### A table of minimum optical phonon frequency and maximum zone-centre phonon frequency without LO shift for crystals that contain niobium

Below are 19 crystals that contain niobium with their minimum optical phonon frequency and maximum zone-centre phonon frequency without LO shift, calculated with r2SCAN using the unnamed code.

| crystal | min. optical phonon at Γ (cm⁻¹) | max. phonon at Γ, no LO shift (cm⁻¹) |
|---|---|---|
| NbAsO4 (P-1) | 68.48 | 928 |
| NbSbO4 (Pnna) | −39.51 | 917 |
| TaNbO5 (Pm) | −190.30 | 839 |
| Ba3CaNb2O9 (P-3m1) | 65.22 | 818 |
| Ba2YNbO6 (Fm-3m) | −78.39 | 808 |
| YNbO4 (P2/c) | 138.60 | 805 |
| LiNbO2 (P6_3/mmc) | 71.29 | 715 |
| NbSbO4 (Cmmm) | −271.88 | 674 |
| NbO2 (P4_2/mnm) | 103.36 | 649 |
| NbN (wurtzite) | 104.92 | 637 |
| Nb2AlC (P6_3/mmc) | 85.04 | 634 |
| Ta3NbC4 (Pm-3m) | 149.91 | 604 |
| Nb2S5 (C2/c) | 60.26 | 464 |
| NbWSi4 (Cmmm) | 171.76 | 402 |
| NbAl5 (P-3m1) | 26.93 | 373 |
| NbSn3S8 (R-3m) | −48.60 | 342 |
| Nb5WMo4 (P4/mmm) | 45.67 | 261 |
| Nb5Co4W (P4/mmm) | 33.14 | 255 |
| TaNbMo2 (Cmmm) | 91.28 | 233 |

There is no obvious link between the minimum optical phonon frequency and the maximum zone-centre phonon frequency without LO shift here. The range of minimum optical phonon frequency runs from −271.88 cm⁻¹ for NbSbO4 (Cmmm) up to 171.76 cm⁻¹ for NbWSi4. A negative frequency in this table stands for an imaginary one. It means the structure is not stable in this form.